Calculated density of states near the Fermi level and work function for films that contain molybdenum

The numbers below are calculated, not measured. They give density of states near the Fermi level and work function for 12 films that contain molybdenum, from r2SCAN runs in VASP. The structures were relaxed first, with PBEsol. These calculations used them as they were.

```
crystal,crystal structure,film,DOS within 0.2 eV of the Fermi level (states/eV per atom),work function (eV)
Ni3Mo(100),Pmmn,6.3 Å,0.9,5.019
Ta2WMo2(010),Fmmm,6.8 Å,0.9,4.819
W4Mo(010),Fmmm,6.7 Å,0.8,4.904
AlMo3(010),Immm,8.8 Å,0.8,4.807
W3Mo(010),Immm,6.7 Å,0.7,4.877
TaMo4(0001),–,"14 Å, Mo at the surface",0.7,3.968
NbMo(100),P2/m,9.3 Å,0.6,3.702
TaW2Mo(010),Cmm2,11.3 Å,0.6,4.771
Ti2Mo2CN3(100),Imm2,4.3 Å,0.6,3.803
VMoN2(10-10),P-3m1,7.2 Å,0.6,4.376
AlMoB(001),Cmcm,7.7 Å,0.5,4.396
W2MoN3(11-20),P-6m2,5.7 Å,0.3,4.505
```

If you sort by density of states near the Fermi level, the work function mostly rises along with it. A higher density of states near the Fermi level tends to mean a larger work function. Compare NbMo(100) with W2MoN3(11-20). NbMo(100) has a higher density of states near the Fermi level (0.6 states/eV per atom against 0.3 states/eV per atom). Its work function, though, is smaller: 3.702 eV against 4.505 eV. Group the crystals by whether they contain tungsten. The 5 that do have a mean work function of 4.775 eV. The others come to 4.296 eV. The work function ranges from 3.702 eV for NbMo(100) to 5.019 eV for Ni3Mo(100).